The table below collects the electron affinity, ionisation energy and band gap of 11 films that contain nitrogen, all of which were calculated at the optB86b-vdW level with VASP. All crystals were first relaxed at the PBEsol level, and these structures were then used throughout.

```
crystal              crystal structure                    film  electron affinity (eV)  ionisation energy (eV)  band gap (eV)
ScInN2(001)                   I4_1/amd                   9.1 Å                   3.776                     4.0           0.21
Al6AsP4N(100)                        –   8 Å, N at the surface                   4.081                     5.4           1.33
GaInAsN(11-20)                    P3m1                   3.7 Å                   3.726                     5.4           1.71
Zn7Al7P5S7N2(11-20)                  –  13 Å, N at the surface                   3.790                     5.5           1.73
NaN3(100)                         C2/m                   8.9 Å                   1.621                     5.7           4.03
Ga3InN4(010)                        Cm                   8.2 Å                   4.664                     5.8           1.12
AlGa2N3(11-20)                    P3m1                   9.5 Å                   4.042                     5.9           1.86
GaN(110)                   zinc blende                  15.9 Å                   4.404                     6.0           1.57
Ge2SiN4(010)                    P2_1/m                   7.6 Å                   5.156                     6.1           0.93
GaAgBrN(11-20)                     R3m                  10.0 Å                   5.645                     6.4           0.71
BaCSNCl(010)                    P2_1/m                   4.6 Å                   2.431                     6.6           4.13
```

In most of these crystals a larger electron affinity is matched by a smaller band gap, although this holds as a tendency rather than a rule. One pair that goes against it is GaN(110) and ScInN2(001). Although GaN(110) has the larger electron affinity, 4.404 eV compared with 3.776 eV, its band gap of 1.57 eV is larger than the 0.21 eV of ScInN2(001).